For 16 crystals that contain vanadium, maximum zone-centre phonon frequency without LO shift, mean nearest-neighbour distance, density and minimum optical phonon frequency were computed. The method was SevenNet-0, and the program was SevenNet. The table shows the results.

| crystal | structure | max. phonon at Γ, no LO shift (cm⁻¹) | mean nearest-neighbour distance (Å) | density (g/cm³) | min. optical phonon at Γ (cm⁻¹) |
|---|---|---|---|---|---|
| Nb2V3Mo | R-3m | 198 | 2.684 | 7.7 | 53.2 |
| VNiSi2Ge2 | F222 | 256 | 2.587 | 6.3 | 28.1 |
| VW3Si5 | Imm2 | 324 | 2.572 | 10.0 | 57.7 |
| Na2V3Cl8 | R-3m | 255 | 2.555 | 2.6 | 62.6 |
| V6SnPb | Pm-3 | 215 | 2.549 | 8.4 | 66.6 |
| VAl2Mo5 | P-4m2 | 311 | 2.539 | 8.0 | 134.1 |
| V3Fe | Fm-3m | 183 | 2.525 | 7.0 | 74.7 |
| VRuSi4 | P4/mmm | 370 | 2.492 | 4.9 | 147.5 |
| VCrNi8 | P4/m | 281 | 2.467 | 8.7 | 135.0 |
| VWN2 | Imm2 | 499 | 2.102 | 11.4 | 133.2 |
| NbVAg2O6 | Fm-3m | 797 | 2.095 | 6.3 | -224.6 |
| CaV2PbO6 | P4/mmm | 597 | 2.089 | 6.3 | -79.5 |
| La2VAlO6 | P4/mmm | 662 | 2.068 | 6.4 | 11.7 |
| Ta2NbVO8 | Cmm2 | 717 | 2.011 | 7.3 | 68.7 |
| Nb2VSbO10 | Pm | 932 | 1.889 | 4.5 | -525.9 |
| YV2AlO8 | I-4 | 813 | 1.823 | 4.3 | -180.6 |

Nb2V3Mo has the largest mean nearest-neighbour distance in the table, 2.684 Å. The smallest mean nearest-neighbour distance belongs to YV2AlO8, with 1.823 Å. A larger mean nearest-neighbour distance mostly goes with a lower maximum zone-centre phonon frequency without LO shift. Compare VNiSi2Ge2 and V3Fe. For VNiSi2Ge2, the mean nearest-neighbour distance is 2.587 Å, for V3Fe it is 2.525 Å. So the mean nearest-neighbour distance of VNiSi2Ge2 is larger. But the maximum zone-centre phonon frequency without LO shift of VNiSi2Ge2, 256 cm⁻¹, is higher than that of V3Fe, 183 cm⁻¹. VW3Si5 and V6SnPb form a further exception. VW3Si5 has the larger mean nearest-neighbour distance (2.572 Å, with 2.549 Å for V6SnPb). Its maximum zone-centre phonon frequency without LO shift is nevertheless higher (324 cm⁻¹, with 215 cm⁻¹ for V6SnPb). The table gives the phonon frequencies. Imaginary frequencies are written as negative numbers. Where one occurs, the structure is not stable as given.